This table covers 14 crystals of three elements. The elastic constant C11, elastic constant C13 and minimum optical phonon frequency shown for each were calculated with SevenNet-0, with SevenNet as the code.

```
crystal    structure  C11 (GPa)  C13 (GPa)  min. optical phonon at Γ (cm⁻¹)
Cd3PbTe4         R3m         43      24.19                            16.50
TaCdSe2        P-6m2         96      25.91                            37.03
Rb2Sn2O5      P4/mmm        150      31.31                            81.25
ZrHfGe2       P4/mmm        147      46.78                            44.82
CaCuSi         P-62m        104      63.16                            82.54
Al4GaP5          I-4        117      68.04                           121.23
HfCdN2          P3m1        251      85.28                            55.52
ScGaN2          P3m1        215     113.62                           133.41
B2PN           I-42d        263     118.24                           326.46
VSiGe           I4mm        225     122.98                           111.42
Mn2Ni3Pt3       P4mm        236     143.83                            56.10
Al2WMo5        P-4m2        405     166.05                           112.65
TaCo2Cu       P4/mmm        193     190.15                           125.71
TaCrN2        P4/mmm        437     218.65                            46.61
```

- The elastic constant C11 is highest for TaCrN2 (437 GPa) and lowest for Cd3PbTe4 (43 GPa).
- There is a tendency for a higher elastic constant C13 to come with a higher elastic constant C11, with some exceptions.
- For TaCo2Cu against HfCdN2 it works the other way: the higher elastic constant C13 belongs to TaCo2Cu (190.15 GPa against 85.28 GPa), but the elastic constant C11 of TaCo2Cu is lower (193 GPa against 251 GPa).
- The 4 crystals that contain nitrogen have a mean elastic constant C11 of 292 GPa, compared with 172 GPa for the others.